The table lists 6 films with (11-20) faces together with their electron affinity, ionisation energy and band gap, as calculated with WC in GPAW. The crystal structures were relaxed beforehand with LDA.

```
crystal,crystal structure,film,electron affinity (eV),ionisation energy (eV),band gap (eV)
AlInAsP(11-20),R3m,6.1 Å,4.78,5.271,0.490
ZnSiAsP(11-20),R3m,7.7 Å,4.68,5.191,0.512
B3SbAsP(11-20),P3m1,3.4 Å,3.93,5.253,1.319
Zn2AsBr(11-20),R3m,6.1 Å,3.87,5.376,1.502
Zn2TeSe(11-20),P3m1,8.2 Å,3.47,5.487,2.020
Si2Ge3Sn(11-20),P3m1,"8.0 Å, H-capped",3.22,4.399,1.177
```

On the whole, the band gap goes down as the electron affinity goes up, although some crystals may not fit the trend. Compare Zn2AsBr(11-20) with Si2Ge3Sn(11-20). The electron affinity is larger for Zn2AsBr(11-20) (3.87 eV against 3.22 eV), but the band gap of Zn2AsBr(11-20) is larger (1.502 eV against 1.177 eV).